Crystals that contain selenium: computed maximum zone-centre phonon frequency without LO shift, minimum optical phonon frequency and elastic constant C12

For 6 crystals that contain selenium we compute the maximum zone-centre phonon frequency without LO shift, minimum optical phonon frequency and elastic constant C12 with vdW-DF-C09 in SIESTA. The table gives the values.

| crystal | structure | max. phonon at Γ, no LO shift (cm⁻¹) | min. optical phonon at Γ (cm⁻¹) | C12 (GPa) |
|---|---|---|---|---|
| GaSbTe2Se | R3m | 189.96 | 45.46 | 49.69 |
| PtSe2 | CdI2 type | 219.42 | 166.23 | 63.79 |
| Cs2HgSe | Heusler | 99.71 | 53.87 | 22.16 |
| Ge3Te2Se | P3m1 | 198.32 | 67.61 | 29.41 |
| Zn2TeSe | P3m1 | 234.82 | 45.65 | 52.35 |
| CsKCdSe2 | P-4m2 | 151.10 | 53.36 | 21.15 |

Crystals with a higher maximum zone-centre phonon frequency without LO shift mostly have a higher elastic constant C12 as well. A comparison of Ge3Te2Se and GaSbTe2Se runs against this tendency. Ge3Te2Se has the higher maximum zone-centre phonon frequency without LO shift of the two (198.32 cm⁻¹ against 189.96 cm⁻¹), while its elastic constant C12 (29.41 GPa) is lower than that of GaSbTe2Se (49.69 GPa). PtSe2 gives the highest elastic constant C12, 63.79 GPa. At the other end, CsKCdSe2 gives 21.15 GPa.